For 7 films with (11-20) faces we give the surface energy and work function. All values were computed with PBE using Quantum ESPRESSO.

```
crystal         crystal structure   film  surface energy (J/m²)  work function (eV)
Zr4C3N(11-20)                R-3m  6.6 Å                  3.015                 3.0
ZrC(11-20)                    R3m  8.2 Å                  1.753                 3.3
TiAl(11-20)               WC type  8.6 Å                  1.498                 3.4
Al4CoRu(11-20)               R-3m  4.1 Å                  1.448                 4.2
AlCuAg(11-20)                 R3m  7.2 Å                  0.922                 4.4
AlAg(11-20)                  R-3m  7.4 Å                  0.801                 4.4
Bi4Te3(11-20)                R-3m  4.4 Å                  0.251                 4.0
```

The surface energy tends to fall as the work function rises. The tendency does not hold for AlCuAg(11-20) and Bi4Te3(11-20). Although AlCuAg(11-20) has the larger work function of the two (4.4 eV, 4.0 eV), its surface energy of 0.922 J/m² is higher than the 0.251 J/m² of Bi4Te3(11-20). For the 4 crystals that contain aluminium, the mean work function is 4.1 eV. The remaining crystals give 3.4 eV.